Each row is one of 10 single layers. The columns give the electron affinity, ionisation energy and band gap. These are calculated values, obtained with r2SCAN+rVV10 in the unnamed code. Structure relaxation was done with rVV10 prior to the calculations listed here.

| crystal | electron affinity (eV) | ionisation energy (eV) | band gap (eV) |
|---|---|---|---|
| FeCl3 | 6.55 | 7.884 | 1.338 |
| CdNiCl4 | 5.18 | 7.794 | 2.609 |
| MnZnCl4 | 3.98 | 6.963 | 2.985 |
| GeSnBi4S8 | 5.26 | 6.175 | 0.918 |
| Bi4Se3S3 | 4.29 | 5.616 | 1.323 |
| VCrP2Se8 | 5.22 | 5.472 | 0.252 |
| Sb4Se3S3 | 4.39 | 5.402 | 1.016 |
| GeSnBi4Te8 | 4.32 | 5.232 | 0.909 |
| WMoTe4 | 3.85 | 4.951 | 1.099 |
| MnFeH4O4 | 1.26 | 1.414 | 0.153 |

In most cases, the band gap is larger where the ionisation energy is higher. This is a tendency, not a rule. One exception is VCrP2Se8. It has a higher ionisation energy than WMoTe4 (5.472 eV against 4.951 eV), but its band gap is smaller (0.252 eV against 1.099 eV). Likewise, FeCl3 has a higher ionisation energy than MnZnCl4, 7.884 eV against 6.963 eV, but a smaller band gap, 1.338 eV against 2.985 eV.